### Mean nearest-neighbour distance and surface energy of films that contain iron

All the values in the table below come from calculations, not measurements: PET-OMat-S in UPET was used to work out the mean nearest-neighbour distance and surface energy of 12 films that contain iron.

```
crystal,crystal structure,film,mean nearest-neighbour distance (Å),surface energy (J/m²)
FeNiB2(010),Pmc2_1,11.8 Å,1.933,2.320
Fe2TeO6(001),P4_2/mnm,4.5 Å,1.939,1.464
FeNi3B2(110),Fmm2,3.6 Å,1.941,2.212
MgFeF4(100),Cmmm,13.3 Å,2.016,0.559
FeNiP4(110),P2/m,10.0 Å,2.198,0.826
MnFe2Co2(001),C2/m,4.4 Å,2.379,2.753
Fe3Co(010),Cmmm,7.9 Å,2.430,2.432
FeCo4(001),Immm,18.9 Å,2.440,2.417
Fe2CoNi3(100),C2,8.1 Å,2.445,2.061
Fe3CoNi2(110),Pmmm,8.2 Å,2.471,2.135
FeCoNi(100),C2/m,18.1 Å,2.472,1.988
FeCo3(111),Cu3Au type,6.0 Å,2.482,2.172
```

Sorting the table by surface energy does not put the mean nearest-neighbour distance into any recognisable order. Although FeNi3B2(110) and FeCo3(111) are almost level in surface energy (2.212 J/m² against 2.172 J/m²), the mean nearest-neighbour distance of FeNi3B2(110) is 1.941 Å and that of FeCo3(111) is 2.482 Å.